For each of the 9 point defects in crystals that contain aluminium below, the maximum shift of a host atom and defect formation energy were calculated with MACE-MPA-0+D3(BJ), using MACE.

| crystal | crystal structure | defect | max. shift of a host atom (Å) | defect formation energy (eV) |
|---|---|---|---|---|
| Al2BAs3 | P3m1 | As-on-Al antisite (site 2 of 2), cell of 24 atoms | 0.125 | 1.5 |
| MgAl2Se2S2 | I4_1md | Se interstitial, cell of 29 atoms | 1.063 | 2.0 |
| AlGaInAs3 | Imm2 | Al vacancy, cell of 29 atoms | 0.257 | 2.7 |
| Al5SbAs3P | Cm | Al vacancy (next to 1 As, 2 P and 1 Sb), cell of 29 atoms | 0.827 | 2.7 |
| Al2InP3 | Imm2 | Al vacancy, cell of 29 atoms | 0.174 | 3.8 |
| MgAlInO4 | R3m | Al interstitial, cell of 29 atoms | 0.920 | 3.8 |
| Ba2NbAlO6 | P4/mmm | O vacancy (next to 2 Nb), cell of 29 atoms | 0.107 | 5.5 |
| Al3Ga2InN6 | Pm | Ga interstitial, cell of 25 atoms | 1.128 | 6.8 |
| Mg2NbAlO6 | R3 | Al vacancy, cell of 39 atoms | 0.284 | 11.0 |

Of the crystals listed, the Al vacancy in Mg2NbAlO6 has the highest defect formation energy (11.0 eV) and the As-on-Al antisite in Al2BAs3 the lowest (1.5 eV). Knowing the defect formation energy of a crystal in this set gives little indication of its maximum shift of a host atom. Averaged over the 3 crystals that contain oxygen, the defect formation energy is 6.8 eV, compared with 3.2 eV for the others. The energies listed are for neutral defects, and the atoms removed or added are exchanged with the pure elements.